Point defects in crystals that contain molybdenum: distance to the site's neighbours and substitution energy

Using UPET 0.3.1 at the PET-OMat-S level, we obtained the distance to the site's neighbours and substitution energy of 19 point defects in crystals that contain molybdenum, as listed below.

```
crystal	crystal structure	defect	mean distance to neighbours (Å)	substitution energy (eV)
Nb4WMo3	P4/mmm	Mn-doped, cell of 32 atoms	2.768	0.152
AlMo4S8	F-43m	Br-doped, cell of 26 atoms	2.493	0.962
CoMoSi	half-Heusler	Pb-doped, cell of 24 atoms	2.575	1.252
WMoN2	P3m1	Cr-doped, cell of 32 atoms	2.126	-0.405
W3MoSi7Ge	Amm2	Hf-doped, cell of 24 atoms	2.686	0.319
Ti2MoSi6	C222	Nb-doped, cell of 36 atoms	2.691	-0.036
Mo5Si3	I4/mcm	Ga-doped, cell of 32 atoms	2.606	0.947
PtIrMo6	Pm-3	Fe-doped, cell of 32 atoms	2.741	0.904
TaMo	Cmmm	Sc-doped, cell of 32 atoms	2.835	1.088
AlMo3	Pm-3n	Ga-doped, cell of 32 atoms	2.776	0.240
WMoSe4	–	Ta-doped, sheet, cell of 36 atoms	2.579	-0.923
NbMoN2	Pmm2	W-doped, cell of 32 atoms	2.192	1.818
HfMoCN	P3m1	Na-doped, cell of 36 atoms	2.397	3.158
MoS2	–	Fe-doped, sheet, cell of 36 atoms	2.303	2.502
W4MoSi10	Fmmm	Ti-doped, cell of 45 atoms	2.624	-0.360
W3Mo2N5	Cm	Cr-doped, cell of 30 atoms	2.214	-0.983
TaMoN2	P-6	Sn-doped, cell of 36 atoms	2.300	3.498
W3MoSi8	Pmmm	Ge-doped, cell of 24 atoms	2.659	0.750
Mo5SiB2	I4/mcm	Ge-doped, cell of 32 atoms	2.646	0.904
```

No clear relation between substitution energy and distance to the site's neighbours is apparent in this table.

The defects are neutral, and their energies refer to atoms exchanged with the pure elements.